The net spin moment per atom, density of states near the Fermi level and degree of spin polarisation near the Fermi level reported here for 12 crystals of space group R3m are calculated values. I obtained them with r2SCAN, as implemented in the unnamed code, and list them in the table. The structures used here had been relaxed with PBEsol in advance.

```
crystal     net moment per atom (μB)  DOS within 0.2 eV of the Fermi level (states/eV per atom)  degree of spin polarisation (%)
Ti2Cr2MoN5                      0.53                                                        0.4                              4.0
CrMo2Si2N5                      0.30                                                        0.3                              5.4
Co2RhRu2                        0.89                                                        1.1                             18.9
HfTi2Cr2N5                      0.50                                                        0.2                             22.1
MnFeNiPt                        1.88                                                        0.6                             42.1
Ti2Al3Co3                       0.64                                                        0.9                             42.3
HfVN2                           0.37                                                        0.4                             43.1
TiCrCN                          0.59                                                        0.4                             48.6
Co2Cu4Pt                        0.57                                                        0.6                             52.0
Co2Ni2Pt                        1.10                                                        0.9                             68.6
CoNi2Pd2                        0.83                                                        1.1                             74.4
GaInCuO4                        0.14                                                        0.1                             94.9
```

At 1.88 μB, the net spin moment per atom of MnFeNiPt is the largest in the table. The smallest net spin moment per atom, 0.14 μB, belongs to GaInCuO4. As a rule, though not without exception, a crystal with a higher density of states near the Fermi level also has a larger net spin moment per atom here.

This does not hold for CoNi2Pd2 and MnFeNiPt. Although CoNi2Pd2 has the higher density of states near the Fermi level (1.1 states/eV per atom against 0.6 states/eV per atom), its net spin moment per atom (0.83 μB) is smaller than that of MnFeNiPt (1.88 μB). I find a mean net spin moment per atom of 1.27 μB for the 3 crystals that contain nickel, and of 0.50 μB for the rest.